Computed formation energy and effective electron mass of crystals that contain nitrogen

The formation energy and effective electron mass in the following table are calculated values. They were obtained with r2SCAN in VASP for 14 crystals that contain nitrogen.

| crystal | structure | formation energy (eV/atom) | electron mass (mₑ) |
|---|---|---|---|
| Li4BrN | R-3m | -0.960 | 0.403 |
| B6PN5 | Cm | -0.842 | 0.440 |
| Li4IN | R-3m | -0.798 | 0.391 |
| Ba2AuN | R3m | -0.710 | 0.444 |
| ScCuNF | P3m1 | -1.614 | 0.571 |
| GaAl3N4 | Cm | -1.436 | 0.285 |
| AlGa4P4N | Cm | -0.524 | 0.153 |
| Y5Sc3In4N12 | I-4m2 | -1.329 | 0.302 |
| InAlN2 | C2/m | -0.523 | 0.205 |
| Sc2AlIn3N6 | Pm | -0.862 | 0.412 |
| Y5GaN6 | Amm2 | -1.579 | 0.321 |
| Hf2N2O | C2/c | -2.519 | 0.775 |
| GaIn4BN6 | P3 | -0.199 | 0.094 |
| La3Ti2N3O4 | I-4m2 | -2.832 | 0.485 |

Crystals with a higher formation energy tend to have a smaller effective electron mass. Ba2AuN and GaAl3N4 go against this tendency. The formation energy is -0.710 eV/atom for Ba2AuN and -1.436 eV/atom for GaAl3N4, so it is higher for Ba2AuN, but the effective electron mass of Ba2AuN is larger: 0.444 mₑ compared with 0.285 mₑ. If you split the table into the 4 crystals that contain gallium and the rest, the mean effective electron mass is 0.213 mₑ for the first group and 0.443 mₑ for the second.